We calculated the work function and density of states near the Fermi level of 11 films with (010) faces with RPBE, using GPAW 26.7.0, and list them in the following table. Lattice parameters and atomic positions were fixed at the values from a PBEsol relaxation.

| crystal | crystal structure | film | work function (eV) | DOS within 0.2 eV of the Fermi level (states/eV per atom) |
|---|---|---|---|---|
| PdPtSi2(010) | Pmn2_1 | 16.7 Å | 4.77 | 0.368 |
| InPt4Sb(010) | C2/m | 4.0 Å | 4.61 | 0.516 |
| LiB2C4(010) | Amm2 | 3.9 Å | 5.08 | 0.490 |
| TiWSi4(010) | Amm2 | 5.0 Å | 4.56 | 0.548 |
| ZrTiSi4(010) | Amm2 | 3.6 Å | 4.21 | 0.921 |
| WMo(010) | Cmmm | 4.4 Å | 4.31 | 1.042 |
| WMoSi4(010) | Cmmm | 11.7 Å | 4.37 | 0.368 |
| CoB(010) | – | 11 Å, B at the surface | 4.89 | 0.529 |
| Nb2AsP(010) | Imm2 | 8.5 Å | 4.41 | 0.702 |
| TiIrO4(010) | Cmmm | 12.9 Å | 5.83 | 0.459 |
| MgSi(010) | P-1 | 17.3 Å | 3.11 | 0.292 |

The values of work function scatter without a clear dependence on density of states near the Fermi level. Values of density of states near the Fermi level range from 0.292 states/eV per atom for MgSi(010) to 1.042 states/eV per atom for WMo(010).